The table lists 8 crystals that contain manganese with their mean nearest-neighbour distance and maximum atomic spin moment, calculated with PBE in GPAW.

| crystal | mean nearest-neighbour distance (Å) | max. spin moment of an atom (μB) |
|---|---|---|
| MnFeTe2 (P-3m1) | 2.6662 | 3.53 |
| Mn2Pt (Immm) | 2.7191 | 3.48 |
| MgMnGe (P4/nmm) | 2.5937 | 2.14 |
| Rb2MnSe2 (Ibam) | 2.9482 | 4.14 |
| BaMnIrAs2 (I-4m2) | 2.6642 | 2.65 |
| MnNiPdPt (Pmmm) | 2.6770 | 3.55 |
| CsMnBi (P4/nmm) | 3.1816 | 3.89 |
| MnCoNi2B2 (Fmm2) | 2.1329 | 2.07 |

- Comparing any two crystals, the one with the larger mean nearest-neighbour distance usually has the larger maximum atomic spin moment too.
- Mn2Pt and MnFeTe2 go against this tendency: Mn2Pt has the larger mean nearest-neighbour distance (2.7191 Å against 2.6662 Å), yet its maximum atomic spin moment, 3.48 μB, is smaller than that of MnFeTe2, 3.53 μB.
- Although the mean nearest-neighbour distance of MnFeTe2 (2.6662 Å) is close to that of BaMnIrAs2 (2.6642 Å), their maximum atomic spin moments differ clearly: 3.53 μB against 2.65 μB.
- Among these crystals, MnCoNi2B2 has the smallest maximum atomic spin moment, 2.07 μB, while that of Rb2MnSe2 is largest, 4.14 μB.